### Crystals of space group Cm: volume per atom and density

Below are 16 crystals of space group Cm with their volume per atom and density, calculated with CHGNet 0.3.0 using the chgnet package. Mean atomic masses were taken from the formulas rather than calculated. These calculations do not show whether all of these crystals can be made. Some of them exist only on paper.

| crystal | mean atomic mass (u) | volume per atom (Å³) | density (g/cm³) |
|---|---|---|---|
| Ta5SbAs3 | 139.0 | 19.608 | 11.77 |
| Cd5HgTe3Se3 | 115.2 | 33.158 | 5.77 |
| Al5In3Sb8 | 90.8 | 32.306 | 4.67 |
| Bi3SbPClO4 | 87.9 | 19.870 | 7.35 |
| SrCa5Li3Pt3 | 74.5 | 28.267 | 4.38 |
| Ta3BiN4O4 | 72.7 | 14.640 | 8.24 |
| GaIn3P4 | 67.3 | 24.541 | 4.55 |
| Ta3SbN4O4 | 65.4 | 13.927 | 7.80 |
| AlGaIn2P4 | 56.3 | 23.073 | 4.05 |
| La2TaAsO8 | 55.1 | 13.243 | 6.91 |
| Al3InAs3N | 54.3 | 21.294 | 4.24 |
| Ga3InN4 | 47.5 | 12.695 | 6.21 |
| Nb2VN3 | 46.5 | 10.323 | 7.47 |
| AlGa3O6 | 33.2 | 10.688 | 5.16 |
| Si6GeC5 | 25.1 | 11.873 | 3.51 |
| ScAl3O6 | 22.2 | 10.558 | 3.49 |

Crystals with a larger volume per atom tend to have a higher mean atomic mass as well. SrCa5Li3Pt3 and Ta5SbAs3 run the other way. The volume per atom of SrCa5Li3Pt3, at 28.267 Å³, is larger than the 19.608 Å³ of Ta5SbAs3, yet the mean atomic mass of SrCa5Li3Pt3 is lower, at 74.5 u against 139.0 u.

Ta5SbAs3 and Bi3SbPClO4 are almost level in volume per atom, at 19.608 Å³ and 19.870 Å³. In mean atomic mass they are well apart, at 139.0 u and 87.9 u. Averaged over the 6 crystals that contain oxygen, the volume per atom is 13.821 Å³. For the others it is 21.714 Å³. Cd5HgTe3Se3 has the largest volume per atom in the table, at 33.158 Å³. Nb2VN3 has the smallest volume per atom, at 10.323 Å³.